Point defects in crystals that contain ruthenium: calculated density of states near the Fermi level and change in volume per atom

For each of the 8 point defects in crystals that contain ruthenium below, the density of states near the Fermi level and change in volume per atom were calculated with LDA, using Quantum ESPRESSO.

```
crystal   crystal structure                                            defect  DOS within 0.4 eV of the Fermi level (states/eV per atom)  change in volume (%)
NbRu3            Cu3Au type                                            25% Zr                                                        1.1                   1.3
PtRu3                 P-6m2  16.7% Ag, −1% biaxial strain in the (0001) plane                                                        1.0                   2.6
Cu2Ru3Mo              P-6m2                                          16.7% Au                                                        0.9                   2.2
Ru5Mo                 P-6m2                                             5% Co                                                        0.9                  -0.9
RhRu9                 P-6m2                                          11.1% Pd                                                        0.9                   0.9
AlRu              CsCl type                        Au-doped, cell of 32 atoms                                                        0.8                   1.1
TiRu              CsCl type                                            25% Zn                                                        0.6                  -2.3
NbAlRu2              P4/mmm                                          12.5% Ga                                                        0.3                   0.1
```

In terms of change in volume per atom, PtRu3 with 16.7% Ag comes top with 2.6 % and TiRu with 25% Zn bottom with -2.3 %. On the whole, the change in volume per atom tends to be larger where the density of states near the Fermi level is higher. The tendency does not hold for Ru5Mo with 5% Co and Au-doped AlRu. Although Ru5Mo with 5% Co has a higher density of states near the Fermi level (0.9 states/eV per atom, against 0.8 states/eV per atom for Au-doped AlRu), its change in volume per atom of -0.9 % is smaller than the 1.1 % of Au-doped AlRu.